### Point defects in crystals that contain niobium: outward shift of the neighbours, maximum shift of a host atom and defect formation energy

For 16 point defects in crystals that contain niobium, outward shift of the neighbours, maximum shift of a host atom and defect formation energy were computed with UPET 0.3.1 at the PET-OMat-S+D3(BJ) level and are collected below.

```
crystal      crystal structure                                                                      defect  mean outward shift of neighbours (Å)  max. shift of a host atom (Å)  defect formation energy (eV)
NbSbI4Cl4                 Imm2                            Nb-on-I antisite (1-fold site), cell of 30 atoms                                   0.3                           1.86                          1.25
LaNbSi2O8                I-4m2                                  Si vacancy (site 2 of 2), cell of 35 atoms                                  -0.2                           0.55                          9.53
NbAlPb2O6                 Pmm2                                         Nb-on-Pb antisite, cell of 30 atoms                                   0.0                           0.47                          1.01
Li2TaNbO6                   R3                                                Ta vacancy, cell of 39 atoms                                   0.3                           0.46                         16.47
Li16TaNbP8O                 R3                                  Li vacancy (site 3 of 8), cell of 26 atoms                                   0.2                           0.37                          2.23
Li7NbO6                     R3                                  Li vacancy (site 2 of 3), cell of 27 atoms                                   0.1                           0.29                          3.87
NaNbO3                     R-3                                                Nb vacancy, cell of 39 atoms                                   0.2                           0.29                         16.16
TaNbAl2N4O2                 P1                                   N vacancy (site 4 of 4), cell of 29 atoms                                  -0.1                           0.25                          3.72
LiNbO3                     R3c                                                Li vacancy, cell of 39 atoms                                   0.1                           0.18                          4.67
K2TaNbO6                 Fm-3m                                                 K vacancy, cell of 39 atoms                                   0.0                           0.14                          3.98
RbNbO3                    P4mm                                                Rb vacancy, cell of 29 atoms                                   0.1                           0.11                          4.10
Nb2AsP                      Cm                            P-on-Nb antisite (site 1 of 4), cell of 24 atoms                                   0.0                           0.11                          3.24
NbS2Cl2                   C2/m                                          S-on-Cl antisite, cell of 30 atoms                                  -0.1                           0.10                          1.60
TaNb3P4                     C2                                          P-on-Ta antisite, cell of 32 atoms                                   0.0                           0.07                          3.48
NbFeSb            half-Heusler                                                Nb vacancy, cell of 23 atoms                                   0.0                           0.06                          3.25
TaNbP2                    Imm2  Ta-on-Nb antisite, −2% biaxial strain in the (001) plane, cell of 36 atoms                                   0.0                           0.01                          0.10
```

In this set, maximum shift of a host atom and defect formation energy appear unrelated. We find the lowest defect formation energy for the Ta-on-Nb antisite in TaNbP2, 0.10 eV, and the highest for the Ta vacancy in Li2TaNbO6, 16.47 eV.

Here the defects carry no charge, and their energies assume atoms are exchanged with the pure elements.